Calculations with PBE, run in ABINIT 10.8.3, supplied the Fermi velocity and maximum atomic spin moment of the 9 crystals of two elements collected in the table below. All values refer to crystal structures that were relaxed beforehand with PBEsol. One column stands apart: the mean atomic mass is read off the formula, not obtained from the calculations.

| crystal | structure | mean atomic mass (u) | mean Fermi velocity (×10⁵ m/s) | max. spin moment of an atom (μB) |
|---|---|---|---|---|
| MnZn | CsCl type | 60.2 | 2.889 | 2.727 |
| CuRh | CsCl type | 83.2 | 3.297 | 0.695 |
| CrN | rock salt | 33.0 | 2.239 | 2.158 |
| NiCu | CsCl type | 61.1 | 2.122 | 0.183 |
| AlCo | R-3m | 43.0 | 3.441 | 0.721 |
| Fe2Ni | antifluorite | 56.8 | 2.788 | 2.806 |
| CoCu | CsCl type | 61.2 | 3.252 | 1.459 |
| MnTe | NiAs type | 91.3 | 3.363 | 3.672 |
| FeSi | rock salt | 42.0 | 2.558 | 1.238 |

No consistent relation between the Fermi velocity and the maximum atomic spin moment emerges from these values. Averaged over the 3 crystals that contain copper, the maximum atomic spin moment comes to 0.779 μB. The remaining crystals average 2.220 μB. The maximum atomic spin moment spans a range from 0.183 μB for NiCu up to 3.672 μB for MnTe.